Listed below are the formation energy and mean nearest-neighbour distance of 11 crystals that contain nitrogen, as calculated with PET-MAD-S 1.6 in UPET 0.3.1. Of the listed quantities, only the mean atomic mass is not a calculated result, since the formula fixes it.

```
crystal    structure  formation energy (eV/atom)  mean nearest-neighbour distance (Å)  mean atomic mass (u)
AlIn3N4        Pm-3m                       −0.15                               2.2674                 53.43
ScGa2B3N6       P3m1                       −0.67                               1.6963                 25.07
Al3SbN2         P3m1                       −0.86                               2.0337                 38.45
AlGa2N3         P3m1                       −1.00                               1.9174                 34.74
TiSiN2        P4/nmm                       −1.05                               1.8801                 25.99
YAl2GaN4        P3m1                       −1.25                               1.9435                 33.58
Al5InN6           Pm                       −1.33                               1.9041                 27.81
Zr4NbC3N2       Imm2                       −1.37                               2.2830                 52.18
ZrBN2Cl        I-4m2                       −1.38                               1.7968                 33.10
TiTaNb2N4       P3m1                       −1.49                               2.1774                 58.83
YSc4InN6        P2/m                       −1.78                               2.2667                 38.97
```

The largest mean nearest-neighbour distance in the table belongs to Zr4NbC3N2, at 2.2830 Å, and the smallest to ScGa2B3N6, at 1.6963 Å. As a tendency, mean nearest-neighbour distance and mean atomic mass rise together. Entries with a larger mean nearest-neighbour distance generally show a higher mean atomic mass. Against this tendency, Zr4NbC3N2 has a larger mean nearest-neighbour distance than TiTaNb2N4 (2.2830 Å against 2.1774 Å) but a lower mean atomic mass (52.18 u against 58.83 u).